### Minimum direct gap and effective hole mass computed for a set of crystals of three elements

The minimum direct gap and effective hole mass of 12 crystals of three elements were computed at the LDA level with VASP. The table below collects the results. Structural relaxation had been done earlier with PBE, and those structures were used as input. Mean atomic masses were taken from the formulas and did not come from the calculations.

```
crystal      structure  minimum direct gap (eV)  hole mass (mₑ)  mean atomic mass (u)
Al2SiO5           Pnma                      5.0           2.422                  20.3
Al3GaO6             Cm                      3.6           4.276                  24.7
ScAlP2            P3m1                      1.7           2.276                  33.5
SnSiO4            P6_3                      2.9           2.985                  35.1
HfS2O6            Pa-3                      3.9           2.574                  37.6
In2SiO5           Pnma                      2.0           3.810                  42.2
VCoSi     half-Heusler                      0.9           0.659                  46.0
ScInN2            R-3m                      1.4           0.413                  46.9
Zr3TiSe8          Amm2                      0.6           0.251                  79.4
ZnCd4Se5          Imm2                      0.3           0.096                  91.0
RbGeI3          P2_1/m                      2.5           0.960                 107.8
TlPbI3            Cmcm                      2.0           0.763                 158.5
```

At 5.0 eV, Al2SiO5 showed the largest minimum direct gap of the table. ZnCd4Se5 showed the smallest minimum direct gap, at 0.3 eV. As a tendency, the minimum direct gap was larger for crystals with a larger effective hole mass.

Against this tendency, the minimum direct gap of In2SiO5 (2.0 eV) was smaller than that of Al2SiO5 (5.0 eV), even though its effective hole mass was larger (3.810 mₑ against 2.422 mₑ). The mean minimum direct gap was 3.5 eV for the 5 crystals that contain oxygen, and 1.3 eV for the rest.